Here we collect 6 films with (10-10) faces that contain germanium. For each one the table gives the work function, surface energy and density of states near the Fermi level, calculated with r2SCAN using the unnamed plane-wave code.

| crystal | crystal structure | film | work function (eV) | surface energy (J/m²) | DOS within 0.2 eV of the Fermi level (states/eV per atom) |
|---|---|---|---|---|---|
| Zr3Ti3SiGe2(10-10) | P-62m | 6.1 Å | 3.562 | 2.28 | 1.2 |
| Zr6GeBi2(10-10) | P-62m | 13.2 Å | 3.725 | 1.34 | 0.8 |
| ScAgGe(10-10) | P-62m | 9.8 Å | 4.245 | 1.52 | 0.5 |
| TiPdGe(10-10) | P-62m | 18.9 Å | 4.396 | 1.71 | 0.4 |
| Fe2Co3Ge(10-10) | P-3m1 | 10.3 Å | 4.370 | 2.43 | 0.4 |
| Cu3Ge(10-10) | P6_3/mmc | 13.6 Å | 4.685 | 1.11 | 0.3 |

If you compare pairs of crystals, the one with the higher density of states near the Fermi level mostly has the smaller work function.